# Calculated minimum direct gaps of crystals of four elements

For 12 crystals of four elements we calculated the minimum direct gaps with HSE06@PBE in GPAW 26.7.0, and the results are in the table below. These calculations start from structures that had already been relaxed with PBEsol. The mean atomic mass in the table comes straight from the formula, not from the calculations. Calculations like these don't tell us whether all of these crystals can actually be made, and some of them exist only on paper.

| crystal | structure | minimum direct gap (eV) | mean atomic mass (u) |
|---|---|---|---|
| AlBAsN | Pmc2_1 | 1.04 | 31.68 |
| AlInCdTe4 | I-4 | 1.89 | 109.23 |
| ZnHgPI | Pmm2 | 2.09 | 105.96 |
| Na2Li2SeO | R-3m | 2.18 | 25.81 |
| Al2GaAs2P | Cm | 2.27 | 50.75 |
| SrAgTeF | P4/nmm | 2.33 | 85.52 |
| LuBi2ClO4 | P4/mmm | 2.84 | 86.55 |
| CaMoSnO6 | P312 | 3.98 | 38.97 |
| Ba2ZrPbO6 | Fm-3m | 4.11 | 66.91 |
| SiGeSn2O8 | P-4m2 | 4.42 | 38.84 |
| Ba2LaTaO6 | Pmm2 | 4.89 | 69.05 |
| TlAgGeF6 | F-43m | 5.05 | 55.43 |

TlAgGeF6 comes out with the largest minimum direct gap, at 5.05 eV, while AlBAsN has the smallest minimum direct gap, at 1.04 eV. We see no clear connection between the mean atomic mass and the minimum direct gap here.